## Mean nearest-neighbour distance and work function of films that contain lithium

Using VASP at the PBEsol level, we have calculated the mean nearest-neighbour distance and work function of 11 films that contain lithium, and the table below sets them side by side.

```
crystal             crystal structure                     film  mean nearest-neighbour distance (Å)  work function (eV)
LiGa3(111)                 Cu3Au type                    4.6 Å                               2.7677                 4.1
Li3Sc2(11-20)                       –   8 Å, Sc at the surface                               2.9811                 3.2
LiCdAg2(110)                  Heusler                    6.9 Å                               2.7211                 4.0
Li3Al2Ga2Cu(110)                    –   9 Å, Cu at the surface                               2.6114                 4.0
LiAg2(001)                       P2/m                    6.9 Å                               2.8053                 4.1
Li10Cd5Ag3Au2(100)                  –  11 Å, Au at the surface                               2.7203                 3.8
NaLiGaPTe(110)                      –  10 Å, Na at the surface                               2.5240                 2.6
BaLi4N2(110)                 I4_1/amd                    5.4 Å                               1.9956                 2.1
Li5Al9Ga6(111)                      –  12 Å, Ga at the surface                               2.8074                 4.1
LiB2C4(010)                      Amm2                    3.9 Å                               1.5105                 5.2
Li2Hf3Ru5(110)                      –  11 Å, Li at the surface                               2.6442                 3.9
```

In the table, LiB2C4(010) has the largest work function and BaLi4N2(110) the smallest, with values of 5.2 eV and 2.1 eV respectively. Comparing the work function with the mean nearest-neighbour distance, we find no clear pattern connecting the two for these crystals.